# Table of Poisson's ratio, shear modulus and net spin moment per atom for crystals that contain germanium

Each row is one of 7 crystals that contain germanium. The columns give the Poisson's ratio, shear modulus and net spin moment per atom. These are calculated values (PBEsol, the unnamed code).

| crystal | Poisson's ratio | shear modulus (GPa) | net moment per atom (μB) |
|---|---|---|---|
| GaFe6Ge2 (P-62m) | 0.39 | 40.65 | 1.351 |
| FeCo3Ge (Cmcm) | 0.32 | 89.66 | 1.279 |
| FeCoRuGe (P3m1) | 0.33 | 84.15 | 1.178 |
| Mn3Cd2Re3Ge4 (Cmmm) | 0.28 | 75.97 | 0.623 |
| Co3Ge2 (P-6m2) | 0.33 | 74.15 | 0.371 |
| CoGe (CsCl type) | 0.41 | 34.11 | 0.355 |
| GaNi9Ge2 (P-3m1) | 0.30 | 97.06 | 0.054 |

Of all crystals in the table, CoGe has the highest Poisson's ratio (0.41). Mn3Cd2Re3Ge4 has the lowest Poisson's ratio (0.28). Crystals with a higher Poisson's ratio tend to have a lower shear modulus. The trend is not strict. For FeCo3Ge the Poisson's ratio is 0.32, for Mn3Cd2Re3Ge4 it is 0.28. So FeCo3Ge has the higher Poisson's ratio. But the shear modulus of FeCo3Ge (89.66 GPa) is higher than that of Mn3Cd2Re3Ge4 (75.97 GPa).